Below are calculated values of the density and mean nearest-neighbour distance for 13 crystals of space group Pmn2_1. The method is PBEsol, and the program is Quantum ESPRESSO 7.5. The mean atomic mass depends only on the formula, not on the calculations.

```
crystal      density (g/cm³)  mean nearest-neighbour distance (Å)  mean atomic mass (u)
ZrTiSi2                5.097                               2.5234                    49
Co4SiGe                8.754                               2.3067                    56
TaNb2SbC2S2            8.344                               2.3401                    72
Si2GeC                 3.984                               2.0146                    35
Zr2SiPb                8.393                               2.7415                   104
TiAl2Pt                8.233                               2.6838                    74
GaNi2Sb                8.694                               2.4209                    77
ZrIr2MoSi2            11.755                               2.4847                   105
FeNiGe2                8.431                               2.3173                    65
SiGeO4                 5.277                               1.8141                    27
Cu3AsS4                4.622                               2.2452                    49
TiMoP                  6.917                               2.4353                    58
SiP2C                  2.961                               1.8880                    26
```

Most crystals with a larger mean nearest-neighbour distance also have a higher mean atomic mass. The rule is not strict. ZrTiSi2 and TaNb2SbC2S2 go against this tendency. The mean nearest-neighbour distance of ZrTiSi2 is larger, 2.5234 Å against 2.3401 Å. Yet its mean atomic mass is lower, 49 u against 72 u. The same holds for TiAl2Pt and ZrIr2MoSi2. The mean nearest-neighbour distance of TiAl2Pt is 2.6838 Å, and that of ZrIr2MoSi2 is 2.4847 Å. So TiAl2Pt has the larger mean nearest-neighbour distance. But the mean atomic mass of TiAl2Pt is lower, with 74 u against 105 u. Of all crystals in the table, Zr2SiPb has the largest mean nearest-neighbour distance, at 2.7415 Å. The smallest mean nearest-neighbour distance belongs to SiGeO4, at 1.8141 Å.